**Calculated mean nearest-neighbour distance and formation energy of crystals of space group P4/mmm**

Calculations with PBEsol in GPAW 26.7.0 gave the mean nearest-neighbour distance and formation energy shown here. The table contains 14 crystals of space group P4/mmm. Unlike the other columns, the mean atomic mass is fixed by the formula.

```
crystal	mean nearest-neighbour distance (Å)	formation energy (eV/atom)	mean atomic mass (u)
AuSn3	2.7866	0.076	138.28
Al2InF9	1.8677	-3.064	28.31
Ta3Al5W2	2.7732	-0.072	104.54
NaSc2AgTe3Se	2.8937	-0.899	85.32
LuTi2S4I	2.4388	-1.323	65.73
TaAlGe2O6	2.0133	-2.008	44.92
BaCaSn2O6	2.1888	-2.238	51.08
Ti2Fe4SnC	2.4244	0.154	56.23
TiPbTeO2	2.3422	-1.294	82.93
GaAlAs2	2.6413	-0.142	61.64
MgAlHC	2.1395	0.108	16.08
Co7Cu	2.4546	0.070	59.51
Rb5PF2	2.8272	-1.344	62.04
CsK3	4.5822	0.007	62.55
```

The mean nearest-neighbour distance and the mean atomic mass tend to rise together. Where the mean nearest-neighbour distance is larger, the mean atomic mass is mostly higher too. GaAlAs2 and TiPbTeO2 go against this tendency. GaAlAs2 has the larger mean nearest-neighbour distance of the two (2.6413 Å against 2.3422 Å). Yet its mean atomic mass is lower (61.64 u against 82.93 u). The mean nearest-neighbour distance is almost equal for AuSn3 (2.7866 Å) and Rb5PF2 (2.8272 Å). The mean atomic mass is 138.28 u for AuSn3 and 62.04 u for Rb5PF2.